Using r2SCAN in the unnamed plane-wave code, we calculated the volume per atom, density and band gap of 12 crystals that contain boron, and the results are listed below. The column for mean atomic mass is taken from the formula of each crystal, not from the calculations.

```
crystal  structure  volume per atom (Å³)  density (g/cm³)  band gap (eV)  mean atomic mass (u)
GaB2As3      I-4m2                 16.43              5.3           0.75                  52.7
Si2B         Pn-3m                 15.47              2.4           0.00                  22.3
B2As3        P-3m1                 15.17              5.4           0.00                  49.3
ZrB       P6_3/mmc                 14.83              5.7           0.00                  51.0
ZrB      NiAs type                 14.79              5.7           0.00                  51.0
BP        wurtzite                 11.67              3.0           1.19                  20.9
YbB2        P6/mmm                 11.54              9.3           0.00                  64.9
B4As3N       P-43m                 11.51              5.1           0.30                  35.3
B4As3N       I-42m                 11.37              5.1           1.53                  35.3
RhIr2B2     I4/mmm                 11.28             15.0           0.00                 101.8
B6As         Pm-3m                 10.24              3.2           0.00                  20.0
AlB2N3       I-4m2                  7.28              3.4           3.83                  15.1
```

For density, the extremes are RhIr2B2 (15.0 g/cm³), with the highest value, and Si2B (2.4 g/cm³), with the lowest value. On the whole, density and mean atomic mass go together here: where the density is higher, the mean atomic mass is usually higher too.

Counterexample: AlB2N3, density 3.4 g/cm³, mean atomic mass 15.1 u, against Si2B, density 2.4 g/cm³, mean atomic mass 22.3 u. The density is higher for AlB2N3, the mean atomic mass lower. Although the atoms of Si2B are heavier than those of AlB2N3, Si2B is less dense. This comes down to volume alone: 15.47 Å³ per atom against 7.28 Å³. Density is mean atomic mass divided by volume per atom, and here the volume difference wins.